Crystals of space group P3m1 and their calculated density of states near the Fermi level and formation energy

For 11 crystals of space group P3m1, the density of states near the Fermi level and formation energy were calculated with PBE, using GPAW, and are collected in the table that follows. The mean atomic mass requires no calculation of the kind described above, since it is fixed by the formula.

```
crystal    DOS within 0.2 eV of the Fermi level (states/eV per atom)  mean atomic mass (u)  formation energy (eV/atom)
AlCuAg                                                           0.3                  66.1                      −0.029
In2AsN                                                           0.2                  79.6                       0.161
TaBiC2                                                           0.4                 103.5                       0.688
NbVN2                                                            0.6                  43.0                      −0.766
InBAsP                                                           0.1                  57.9                       0.136
CdGeN2                                                           0.1                  53.3                       0.361
Al3CoNiRu                                                        0.5                  49.9                      −0.628
Hf3GeSnC3                                                        0.3                  95.4                       0.107
Hg2AsCl                                                          0.2                 127.9                      −0.205
TiVWN3                                                           0.5                  54.1                      −0.848
NiPt4Ge5                                                         0.5                 120.2                      −0.320
```

On the whole, crystals with a higher density of states near the Fermi level have a lower formation energy. The tendency does not hold in every case. Compare TaBiC2 and Hg2AsCl: the former has the higher density of states near the Fermi level (0.4 states/eV per atom against 0.2 states/eV per atom), but its formation energy is higher (0.688 eV/atom against −0.205 eV/atom). Of the crystals in the table, TaBiC2 has the highest formation energy, at 0.688 eV/atom, and TiVWN3 the lowest, at −0.848 eV/atom.